Computed surface energy and band gap for films with (11-20) faces that contain phosphorus

The table lists the surface energy and band gap of 10 films with (11-20) faces that contain phosphorus, calculated with PBEsol in the unnamed plane-wave code.

```
crystal           crystal structure    film  surface energy (J/m²)  band gap (eV)
EuZn2P2(11-20)                P-3m1   6.0 Å                    0.9            0.0
TiWPC(11-20)                    R3m   6.3 Å                    2.4            0.0
VP(11-20)                 NiAs type  12.4 Å                    2.3            0.0
SrPdP(11-20)               P6_3/mmc  10.2 Å                    1.2            0.0
B2PN(11-20)                    P3m1  10.1 Å                    0.0            0.4
Sc2BiP(11-20)              P6_3/mmc   3.8 Å                    1.0            0.5
Mg3P2(11-20)                  P-3m1  10.3 Å                    1.0            0.8
AlInP2(11-20)                  P3m1  18.0 Å                    0.7            1.2
Ga4SbAsP2(11-20)                R3m   4.0 Å                    0.5            1.5
Ga3As2P(11-20)                 P3m1   3.9 Å                    0.6            1.6
```

Of all entries, TiWPC(11-20) gave the highest surface energy (2.4 J/m²) and B2PN(11-20) the lowest (0.0 J/m²). Crystals with a higher surface energy mostly had a smaller band gap. An exception appeared between AlInP2(11-20) and B2PN(11-20). The surface energy was 0.7 J/m² for AlInP2(11-20) and 0.0 J/m² for B2PN(11-20), but the band gap was 1.2 eV and 0.4 eV, so the band gap of AlInP2(11-20) was larger.